Computed ionisation energy, minimum direct gap and electron affinity of films that contain oxygen

We run GPAW with PBE+D3(BJ) on 11 films that contain oxygen and report their calculated ionisation energy, minimum direct gap and electron affinity in the table. The crystal structures stem from an earlier PBE relaxation.

| crystal | crystal structure | film | ionisation energy (eV) | minimum direct gap (eV) | electron affinity (eV) |
|---|---|---|---|---|---|
| Be3Se2O(11-20) | – | 11 Å, O at the surface | 5.175 | 3.2 | 2.0 |
| Al2O3(100) | C2/m | 11.6 Å | 6.934 | 4.4 | 2.6 |
| AlGaO3(100) | C2/m | 17.7 Å | 6.842 | 3.0 | 3.8 |
| Ga2O3(0001) | R-3c | 9.1 Å | 6.844 | 2.7 | 4.2 |
| SiO2(0001) | P3_221 | 5.5 Å | 8.012 | 3.7 | 4.4 |
| ZnCdO2(11-20) | R3m | 6.9 Å | 5.747 | 0.9 | 4.8 |
| Ge3SeO5(001) | – | 11 Å, Se at the surface | 6.320 | 1.3 | 5.1 |
| SnSiO4(100) | P-42_1m | 9.1 Å | 7.384 | 1.9 | 5.5 |
| AlInO3(001) | C2/m | 11.7 Å | 6.339 | 0.8 | 5.5 |
| SnO2(001) | rutile | 9.7 Å | 6.250 | 0.3 | 6.0 |
| GeSnO4(010) | P2_1/c | 9.4 Å | 7.967 | 1.5 | 6.5 |

Crystals with a larger minimum direct gap mostly have a smaller electron affinity. One exception involves SnSiO4(100) and ZnCdO2(11-20). The minimum direct gap of SnSiO4(100) is larger (1.9 eV against 0.9 eV), but its electron affinity is larger (5.5 eV against 4.8 eV). The minimum direct gap reaches its maximum for Al2O3(100) (4.4 eV) and its minimum for SnO2(001) (0.3 eV). Splitting the table, we find a mean minimum direct gap of 1.2 eV for the 3 crystals that contain tin and of 2.5 eV for all others.